**Calculated gap between filled and empty levels and maximum atomic spin moment for point defects in crystals that contain cobalt**

The table below lists 7 point defects in crystals that contain cobalt with their gap between filled and empty levels and maximum atomic spin moment. All values were calculated with r2SCAN in the unnamed plane-wave code. The atomic positions and cell shapes were relaxed with PBEsol first.

```
crystal	crystal structure	defect	gap between filled and empty levels (eV)	max. spin moment of an atom (μB)
Na2GaCoO4	C2/m	N-doped, cell of 32 atoms	0.06	1.676
CoF2	P4_2/mnm	Li interstitial, −1.6% biaxial strain in the (001) plane, cell of 25 atoms	0.00	2.534
HfTiCo2Sb2	R3m	Hf-on-Sb antisite (4-fold site), cell of 24 atoms	0.00	0.192
Co3O4	Fd-3m	H interstitial, cell of 29 atoms	0.00	2.287
MgCoGeO4	Imma	Ge vacancy, cell of 27 atoms	0.88	2.760
MgCoO2	Pc	Mg interstitial, cell of 33 atoms	0.48	2.354
Li4Co3OF8	Cm	F vacancy (site 6 of 8), cell of 47 atoms	0.67	2.618
```

On the whole, a larger maximum atomic spin moment tends to come with a larger gap between filled and empty levels. This does not hold for the Li interstitial in CoF2 and N-doped Na2GaCoO4. The maximum atomic spin moment of the Li interstitial in CoF2 is larger (2.534 μB against 1.676 μB), but its gap between filled and empty levels of 0.00 eV is smaller than the 0.06 eV of N-doped Na2GaCoO4.